### Crystals of space group P4/mmm: minimum direct gaps

Listed are 14 crystals of space group P4/mmm with their minimum direct gaps, as calculated with LDA in Quantum ESPRESSO. Before these calculations, the structures were relaxed with PBEsol. The column for mean atomic mass reflects the formula alone, not the calculations.

| crystal | mean atomic mass (u) | minimum direct gap (eV) |
|---|---|---|
| Ca2ScNbO6 | 31.40 | 1.38 |
| LaYAl2O6 | 37.78 | 3.47 |
| Cs2SrV4O12 | 39.43 | 2.54 |
| LaYGa2O6 | 46.33 | 3.49 |
| Ba2ScNbO6 | 50.85 | 0.65 |
| RbHf2AlO6 | 56.54 | 2.47 |
| Sr2ZrPbO6 | 56.97 | 1.25 |
| SrCaHf2O6 | 58.07 | 3.92 |
| CaSn2PbO6 | 58.07 | 2.42 |
| RbHf2GaO6 | 60.82 | 1.74 |
| CaHf2SnO6 | 61.18 | 2.79 |
| RbHf2InO6 | 65.33 | 1.55 |
| BaZrSeO2 | 67.90 | 1.91 |
| Hf2SnPbO6 | 77.89 | 2.01 |

Of the crystals listed, SrCaHf2O6 has the largest minimum direct gap (3.92 eV) and Ba2ScNbO6 the smallest minimum direct gap (0.65 eV). Here minimum direct gap gives no clear indication of mean atomic mass. In the series RbHf2AlO6 2.47 eV, RbHf2GaO6 1.74 eV, RbHf2InO6 1.55 eV, where one element moves down a group of the periodic table, the minimum direct gap falls at each step.